**Computed lattice parameter b and volume per atom of selected crystals of space group Fmm2 that contain boron**

This table lists the lattice parameter b and volume per atom of 6 crystals of space group Fmm2 that contain boron, calculated with PBE in Quantum ESPRESSO.

```
crystal   b (Å)  volume per atom (Å³)
FePt3B2  7.7966                  11.8
CoPd3B2  7.5952                  11.2
FeNi3B2  7.1361                   8.9
Fe3CoB2  7.0999                   8.9
Mn3CoB2  7.0634                   8.8
CoNi3B2  7.0466                   8.7
```

Values of the volume per atom lie between 8.7 Å³, for CoNi3B2, and 11.8 Å³, for FePt3B2. As a tendency, the volume per atom is larger for crystals whose lattice parameter b is larger.